**Results for crystals that contain sulfur: volume per atom and density**

The table below lists the volume per atom and density of 7 crystals that contain sulfur, as calculated with vdW-DF2 in VASP. While the other values are calculated, the mean atomic mass is simply obtained from the chemical formula.

| crystal | structure | mean atomic mass (u) | volume per atom (Å³) | density (g/cm³) |
|---|---|---|---|---|
| ScS | rock salt | 38.5 | 19.1 | 3.36 |
| ZnS | wurtzite | 48.7 | 21.6 | 3.74 |
| HfS2 | CdI2 type | 80.9 | 24.5 | 5.49 |
| SnS2 | CdI2 type | 60.9 | 25.6 | 3.96 |
| CdS | wurtzite | 72.2 | 28.1 | 4.27 |
| PbS | rock salt | 119.6 | 29.4 | 6.75 |
| BaS | rock salt | 84.7 | 35.3 | 3.98 |

Of the crystals in the table, PbS has the highest density, at 6.75 g/cm³, and ScS the lowest density, at 3.36 g/cm³. Comparing the columns shows that a higher density mostly accompanies a higher mean atomic mass, even if the pattern has exceptions. The comparison between BaS and HfS2 departs from this pattern, since BaS has the higher mean atomic mass, 84.7 u against 80.9 u, while its density is lower, 3.98 g/cm³ against 5.49 g/cm³. The atoms of BaS are heavier than those of HfS2, yet BaS is less dense. The reason lies in the volume, since each atom occupies 35.3 Å³ in BaS and only 24.5 Å³ in HfS2, and density follows from mass divided by volume per atom.